**Density and volume per atom of crystals that contain gallium**

Listed below are 18 crystals that contain gallium. Their density and volume per atom were calculated in MACE with MACE-MPA-0.

```
crystal,structure,density (g/cm³),volume per atom (Å³)
AlGa3Sb4,R3m,5.0,29.835
GaAuTeS,R3m,6.3,28.201
GaInAs2,Cm,5.2,26.823
GaAuTe2,P4/nmm,8.6,25.100
AlGaIn2P4,Cm,3.9,23.724
Ga3AlAs4,Cm,4.7,23.669
MgGaIn2,I-4m2,5.8,23.342
Ga3CuAs2Se2,P-4m2,5.2,23.263
Ga2S3,Cc,3.4,23.000
Ga4InP5,R3m,4.1,22.044
BaGaNi2Si,I4mm,5.7,20.548
Ga2BAs3,P3m1,5.1,20.523
GaMo4S8,F-43m,5.0,18.293
Ga3Os,P4_2/mnm,9.1,18.179
AlGa7Pt4,P-43m,10.0,17.981
MnGaFeBi,Pmn2_1,9.3,17.370
GaIn3O6,R-3,6.8,12.386
ScGaSi2O7,C2,3.8,11.209
```

In this table, volume per atom does not follow density in any clear way. Density follows from mean atomic mass (u) over volume per atom (Å³), times 1.6605 for g/cm³. AlGa3Sb4 has the largest volume per atom (29.835 Å³), and ScGaSi2O7 has the smallest volume per atom (11.209 Å³).